The table below lists the calculated Poisson's ratio, formation energy and shear modulus of 10 crystals of space group R3m, obtained with PET-OMat-S+D3(BJ) in UPET.

```
crystal     Poisson's ratio  formation energy (eV/atom)  shear modulus (GPa)
Bi7SbTe12             0.303                     -0.2116                   18
ZnCdSe2               0.342                     -0.5790                   19
BiSb3Se6              0.292                     -0.3077                   20
InAlSb2               0.305                     -0.0264                   20
Zr2BrN2Cl             0.307                     -1.9798                   22
Zn2TeSe               0.315                     -0.4957                   23
NiICl                 0.286                     -0.6043                   23
YScN2                 0.369                     -1.6540                   37
ScInN2                0.344                     -0.8937                   46
Y2Sc3In2N7            0.247                     -1.3948                  109
```

Reading down the column, InAlSb2 has the highest formation energy, -0.0264 eV/atom, and Zr2BrN2Cl the lowest, -1.9798 eV/atom. Next, set shear modulus against formation energy. On the whole, the crystals with a higher shear modulus are those with a lower formation energy.

Compare ScInN2 with Zr2BrN2Cl. With 46 GPa against 22 GPa, ScInN2 has the higher shear modulus, and still its formation energy is higher: -0.8937 eV/atom against -1.9798 eV/atom. The 4 crystals that contain nitrogen have a mean formation energy of -1.4806 eV/atom. The others average -0.3708 eV/atom.